Computed mean nearest-neighbour distance, density of states near the Fermi level and surface energy of selected films with (100) faces

For 10 films with (100) faces, mean nearest-neighbour distance, density of states near the Fermi level and surface energy were computed at the r2SCAN+rVV10 level using the unnamed plane-wave code and are summarized in the table.

```
crystal        crystal structure    film  mean nearest-neighbour distance (Å)  DOS within 0.2 eV of the Fermi level (states/eV per atom)  surface energy (J/m²)
NiSi(100)                   Pmmn   8.8 Å                                 2.29                                                      0.360                    1.9
CoAuSi2(100)              Pmn2_1   7.0 Å                                 2.27                                                      0.401                    1.7
ZrTi5N6(100)                C2/m  19.2 Å                                 2.09                                                      0.430                    2.1
TiSi(100)                   Pnma  16.3 Å                                 2.46                                                      0.445                    2.7
Ti2BC(100)                P2_1/m   4.4 Å                                 2.01                                                      0.495                    2.0
NiGe(100)                   Pnma   8.0 Å                                 2.34                                                      0.548                    2.2
ZrNi2Si2(100)             I4/mmm   5.6 Å                                 2.33                                                      0.729                    2.6
YRh2Ge2(100)              I4/mmm   4.1 Å                                 2.47                                                      0.739                    1.9
Hf2TaSi2(100)             P4/mbm   6.8 Å                                 2.58                                                      0.760                    3.0
TaWMo(100)                  I4mm   7.9 Å                                 2.63                                                      1.014                    4.2
```

In most cases the density of states near the Fermi level is higher where the mean nearest-neighbour distance is larger. Compared with Ti2BC(100), NiSi(100) has a larger mean nearest-neighbour distance (2.29 Å against 2.01 Å), while its density of states near the Fermi level is lower (0.360 states/eV per atom against 0.495 states/eV per atom). The tendency is also broken by TiSi(100) relative to ZrNi2Si2(100): mean nearest-neighbour distance of 2.46 Å against 2.33 Å, but density of states near the Fermi level of 0.445 states/eV per atom against 0.729 states/eV per atom, so the density of states near the Fermi level of TiSi(100) is lower despite its larger mean nearest-neighbour distance.